Using UPET at the PET-MAD-S 1.6 level, we have calculated the bulk modulus, density, minimum optical phonon frequency and shear modulus of 11 crystals that contain indium, and the table below sets them side by side.

```
crystal      structure  bulk modulus (GPa)  density (g/cm³)  min. optical phonon at Γ (cm⁻¹)  shear modulus (GPa)
Sc6InN7           Immm              195.19              5.0                           111.60                  151
Y2Sc2InN5       I4/mmm              165.53              5.8                           105.10                  123
ScInN2           P-3m1              195.40              6.5                            79.05                  127
InAg7            Fm-3m               77.75             10.1                            65.39                   25
Sc2InF9           Cmmm               96.17              3.1                            58.17                   40
InBSb2            P3m1               53.77              6.0                            46.93                   28
Al2Ga5InAs8         Cm               64.06              4.9                            45.64                   38
GaIn4P5            R3m               66.60              4.6                            40.02                   33
GaIn4Sb3N2        Imm2               66.32              6.3                            38.30                   29
Ga5In3P8          P3m1               73.14              4.4                            31.52                   41
In8Sb3As2P3       P3m1               53.26              5.3                            20.35                   24
```

In most cases, a crystal with a higher minimum optical phonon frequency also has a higher bulk modulus, though this should be read as a tendency rather than a strict rule. Looking closely, InBSb2 and Ga5In3P8 do not fit the pattern. The minimum optical phonon frequency is 46.93 cm⁻¹ for InBSb2 and 31.52 cm⁻¹ for Ga5In3P8, while the bulk modulus is 53.77 GPa for InBSb2 and 73.14 GPa for Ga5In3P8, so the bulk modulus of InBSb2 is lower.